Computed values of mean nearest-neighbour distance, maximum atomic spin moment and formation energy for crystals that contain manganese

We start with 6 crystals that contain manganese. Their mean nearest-neighbour distance, maximum atomic spin moment and formation energy were calculated with vdW-DF in SIESTA, and the table shows the results. The mean atomic mass in the table is not a calculated result. It follows directly from the chemical formula.

\begin{tabular}{lrrrrr}
\hline
crystal & structure & mean nearest-neighbour distance (Å) & max. spin moment of an atom (μB) & formation energy (eV/atom) & mean atomic mass (u) \\
\hline
Mn2BiSbO6 & Cm & 2.030 & 3.763 & -1.64 & 54 \\
Li2Mn3SbO8 & C2/m & 1.967 & 3.574 & -1.95 & 31 \\
Li2TaMn3O8 & C2/m & 1.952 & 3.558 & -2.39 & 35 \\
Li2NbMn3O8 & C2/m & 1.951 & 3.534 & -2.33 & 29 \\
MnZn3 & P6\_3/mmc & 2.719 & 3.347 & -0.05 & 63 \\
Li2VMn3O8 & C2/m & 1.934 & 3.334 & -2.29 & 26 \\
\hline
\end{tabular}

As a rule, though not without exceptions, the crystals whose mean nearest-neighbour distance is larger also have a higher formation energy. Not every pair follows this pattern. Compare Li2TaMn3O8 and Li2VMn3O8: Li2TaMn3O8 has the larger mean nearest-neighbour distance, 1.952 Å to 1.934 Å, and still its formation energy, −2.39 eV/atom, is lower than the −2.29 eV/atom of Li2VMn3O8. The formation energy ranges from −2.39 eV/atom for Li2TaMn3O8 up to −0.05 eV/atom for MnZn3.